The table lists the change in volume per atom, maximum atomic spin moment, distance to the site's neighbours and gap between filled and empty levels of 6 tellurium-doped crystals, calculated with PBEsol in Quantum ESPRESSO.

```
crystal,crystal structure,defect,change in volume (%),max. spin moment of an atom (μB),mean distance to neighbours (Å),gap between filled and empty levels (eV)
KBr,CsCl type,"Te-doped, cell of 32 atoms",1.7,0.558,3.4934,0.000
TlCl,Cmcm,"Te-doped, cell of 24 atoms",1.0,0.319,3.2109,0.000
SrBrF,P4/nmm,"Te-doped, cell of 24 atoms",3.1,0.511,3.4579,0.000
LiBr,rock salt,"Te-doped, cell of 32 atoms",1.9,0.364,2.8261,0.000
PbBrF,P4/nmm,"Te-doped, cell of 24 atoms",1.5,0.448,3.4345,0.108
Cs2IF,P4/mbm,"Te-doped, cell of 32 atoms",0.3,0.614,4.0917,0.555
```

Te-doped Cs2IF has the largest maximum atomic spin moment in the table, and Te-doped TlCl has the smallest maximum atomic spin moment. The distance to the site's neighbours mostly increases together with the maximum atomic spin moment. The trend does not hold for Te-doped LiBr and Te-doped TlCl. Although the maximum atomic spin moment of Te-doped LiBr is larger (0.364 μB compared with 0.319 μB), its distance to the site's neighbours is smaller, at 2.8261 Å against 3.2109 Å.